# Band gap and effective electron mass of crystals that contain silicon

Below are calculated values of the band gap and effective electron mass for 9 crystals that contain silicon, obtained with mBJ in VASP. The geometries used here come from earlier relaxations with PBE. The mean atomic mass needs no calculation, as it follows from the formula alone.

```
crystal                band gap (eV)  electron mass (mₑ)  mean atomic mass (u)
SiSnN2O (Cc)                    3.53               0.480                  38.2
HfSi3GeSnN8 (Pm)                3.00               0.438                  40.4
Si2TeS3 (C2)                    2.76               0.634                  46.7
TiPtSi (half-Heusler)           1.05               0.573                  90.3
Hf3Si2Ge2SnO16 (Pmm2)           3.31               0.437                  46.3
SnSiO4 (P6_3)                   5.19               0.781                  35.1
ZrHf2SiO8 (Amm2)                4.70               3.528                  50.4
SiO2 (P3_121)                   8.29               0.574                  20.0
Al2SiGeO7 (Cm)                  5.34               0.539                  24.2
```

- At one end of the range sits SiO2, whose band gap is 8.29 eV, and at the other end sits TiPtSi, with 1.05 eV.
- The mean atomic mass and the band gap broadly move in opposite directions: a higher mean atomic mass usually comes with a smaller band gap.
- ZrHf2SiO8 and HfSi3GeSnN8 run against this tendency. Although the mean atomic mass of ZrHf2SiO8 is higher, 50.4 u as against 40.4 u, its band gap (4.70 eV) is larger than that of HfSi3GeSnN8 (3.00 eV).